**Computed density, volume per atom and band gap for a set of crystals that contain magnesium**

We calculated the density, volume per atom and band gap of 11 crystals that contain magnesium with revPBE+D3 in SIESTA. The results are collected in the table below. The column with the mean atomic mass was not calculated. It is obtained from the formula of each crystal.

| crystal | structure | mean atomic mass (u) | density (g/cm³) | volume per atom (Å³) | band gap (eV) |
|---|---|---|---|---|---|
| Mg3Cd4HgSe8 | Pm | 84.68 | 5.1 | 27.31 | 1.2 |
| Mg2Zn3Te4Se | Imm2 | 83.41 | 4.8 | 28.83 | 1.8 |
| MgBr2 | R-3m | 61.37 | 3.8 | 26.93 | 4.6 |
| MgAgP | Pnma | 54.38 | 5.1 | 17.60 | 0.0 |
| Mg6Te2SeS3 | P31m | 48.02 | 3.0 | 26.33 | 2.3 |
| MgSnO2 | P4/nmm | 43.75 | 4.8 | 15.21 | 1.6 |
| MgCl2 | R-3m | 31.74 | 2.3 | 22.52 | 5.6 |
| MgZnO2 | P3m1 | 30.42 | 4.1 | 12.30 | 2.0 |
| MgZnO2 | Pmn2_1 | 30.42 | 4.1 | 12.41 | 2.0 |
| MgF2 | Pbcn | 20.77 | 3.0 | 11.36 | 7.0 |
| MgSiO3 | R32 | 20.08 | 3.7 | 8.93 | 4.8 |

The band gap and the density tend to move in opposite directions: a larger band gap usually goes with a lower density. The tendency does not hold for MgSiO3 and Mg6Te2SeS3. For MgSiO3, the band gap is 4.8 eV and the density is 3.7 g/cm³. For Mg6Te2SeS3, they are 2.3 eV and 3.0 g/cm³. So MgSiO3 has the larger band gap but the higher density. revPBE+D3 usually gives band gaps that are smaller than measured ones.